Density, mean nearest-neighbour distance and band gap of crystals of space group Pnma

The calculations cover 10 crystals of space group Pnma. They were run with PBEsol in Quantum ESPRESSO. The table collects the resulting density, mean nearest-neighbour distance and band gap.

<table>
<tr><th>crystal</th><th>density (g/cm³)</th><th>mean nearest-neighbour distance (Å)</th><th>band gap (eV)</th></tr>
<tr><td>MgSiO3</td><td>4.07</td><td>1.84</td><td>5.792</td></tr>
<tr><td>Co2P</td><td>8.07</td><td>2.16</td><td>0.000</td></tr>
<tr><td>LiTaO3</td><td>7.76</td><td>1.92</td><td>2.613</td></tr>
<tr><td>Ru2P</td><td>10.00</td><td>2.27</td><td>0.000</td></tr>
<tr><td>SrSnO3</td><td>6.38</td><td>2.15</td><td>2.011</td></tr>
<tr><td>KNaSe</td><td>2.85</td><td>3.04</td><td>2.069</td></tr>
<tr><td>NaZnF3</td><td>4.11</td><td>2.08</td><td>3.739</td></tr>
<tr><td>CoWP</td><td>12.81</td><td>2.23</td><td>0.000</td></tr>
<tr><td>MgH2</td><td>1.79</td><td>1.99</td><td>1.732</td></tr>
<tr><td>NiGe</td><td>8.33</td><td>2.32</td><td>0.000</td></tr>
</table>

Split the table into two groups. The 3 crystals that contain phosphorus average 0.000 eV in band gap. The rest average 2.565 eV. A higher density usually means a smaller band gap in this table. The link is a tendency, not an exact one. LiTaO3 and MgH2 do not fit the tendency. LiTaO3 has a higher density (7.76 g/cm³, against 1.79 g/cm³ for MgH2). Its band gap is larger all the same (2.613 eV, against 1.732 eV).

Band gaps calculated with PBEsol are usually smaller than measured ones.